All values in the table below are results of calculations with r2SCAN+D3(BJ) in VASP. They give the layer spacing and density of states near the Fermi level of 10 sheets that contain tellurium.

| crystal | form | layer spacing (Å) | DOS within 0.2 eV of the Fermi level (states/eV per atom) |
|---|---|---|---|
| VTe2 | 4 layers | 6.6988 | 0.667 |
| PdPtTeS | 3 layers | 6.3154 | 0.530 |
| GeTeSe | 4 layers | 6.5529 | 0.519 |
| NbWTe4 | 2 layers | 6.9335 | 0.493 |
| TiTe2 | 5 layers | 6.6095 | 0.412 |
| Ti2PTe2 | turned 180°, Te over P | 9.6645 | 0.397 |
| SnTeS | parallel, Te over S | 7.0912 | 0.292 |
| TaPtTe5 | 2 layers | 6.7677 | 0.237 |
| WMoTe4 | 2 layers | 7.1086 | 0.157 |
| WTe2 | 2 layers | 7.1513 | 0.148 |

With respect to the density of states near the Fermi level, the extremes are VTe2 at 0.667 states/eV per atom and WTe2 at 0.148 states/eV per atom. The layer spacing and the density of states near the Fermi level tend to move in opposite directions across the table. The tendency does not hold for VTe2 and GeTeSe. With a layer spacing of 6.6988 Å, VTe2 exceeds GeTeSe (6.5529 Å), but the density of states near the Fermi level of VTe2, 0.667 states/eV per atom, is higher than that of GeTeSe, 0.519 states/eV per atom. The tendency is also violated by Ti2PTe2 relative to TaPtTe5. With 9.6645 Å, the layer spacing of Ti2PTe2 is larger than the 6.7677 Å of TaPtTe5, whereas the density of states near the Fermi level of Ti2PTe2 is higher, at 0.397 states/eV per atom against 0.237 states/eV per atom.